Computed volume per atom and formation energy for crystals of four elements

We calculated the volume per atom and formation energy of 8 crystals of four elements with PBE, using VASP, and list them in the following table. Mean atomic masses follow directly from the formulas and are not calculation results. Volumes from PBE tend to be slightly above measured values, which makes the densities slightly too low.

| crystal | volume per atom (Å³) | formation energy (eV/atom) | mean atomic mass (u) |
|---|---|---|---|
| Ho2CoNi2Rh (Pnma) | 16.7 | -0.38 | 102 |
| Zr2NbMo2C5 (I4/mmm) | 11.6 | -0.42 | 53 |
| MnPd3SiGe (Pnma) | 14.7 | -0.49 | 79 |
| Zn2BeSeS2 (P3m1) | 19.3 | -0.77 | 47 |
| Sc4GaInN6 (Pmmn) | 11.5 | -1.17 | 37 |
| LiScNi2O4 (P4/mmm) | 10.1 | -1.72 | 29 |
| MgZnSn2O6 (R3) | 11.8 | -1.80 | 42 |
| ScGaIn2O6 (R-3) | 12.1 | -2.08 | 44 |

Ho2CoNi2Rh has the highest formation energy (-0.38 eV/atom) and ScGaIn2O6 the lowest formation energy (-2.08 eV/atom). In most cases, the higher the formation energy, the higher the mean atomic mass. Compared with ScGaIn2O6, Sc4GaInN6 has a higher formation energy (-1.17 eV/atom versus -2.08 eV/atom) and yet a lower mean atomic mass (37 u versus 44 u). For the 3 crystals that contain oxygen, the mean formation energy comes to -1.87 eV/atom. The other crystals average -0.65 eV/atom.